The values below are calculated, not measured. They give the mean nearest-neighbour distance, Fermi velocity and density of 7 crystals of three elements, from PBEsol runs in GPAW. Note one point about the mean atomic mass. It is taken from the formula, not calculated.

```
crystal,structure,mean nearest-neighbour distance (Å),mean Fermi velocity (×10⁵ m/s),density (g/cm³),mean atomic mass (u)
Mn2AsCl,P3m1,2.45,1.96,3.9,55.1
LiIn2Ru,Heusler,2.78,6.48,8.5,84.4
CaAlSi,P-6m2,2.69,6.64,2.4,31.7
InAuSb2,P-4m2,2.69,6.94,7.4,138.8
TaRuGe,P-6m2,2.59,5.83,13.0,118.2
InAgAu2,P3m1,2.88,10.41,14.0,154.2
NiAgIr2,P4mm,2.61,3.08,16.6,137.8
```

The mean nearest-neighbour distance and the Fermi velocity tend to rise together. A larger mean nearest-neighbour distance usually comes with a higher Fermi velocity. InAuSb2 and LiIn2Ru are a counterexample. With 2.78 Å against 2.69 Å, LiIn2Ru has the larger mean nearest-neighbour distance. But its Fermi velocity is lower: 6.48 ×10⁵ m/s, against 6.94 ×10⁵ m/s for InAuSb2. Of all crystals here, InAgAu2 has the largest mean nearest-neighbour distance. Its value is 2.88 Å. The smallest mean nearest-neighbour distance belongs to Mn2AsCl, with 2.45 Å.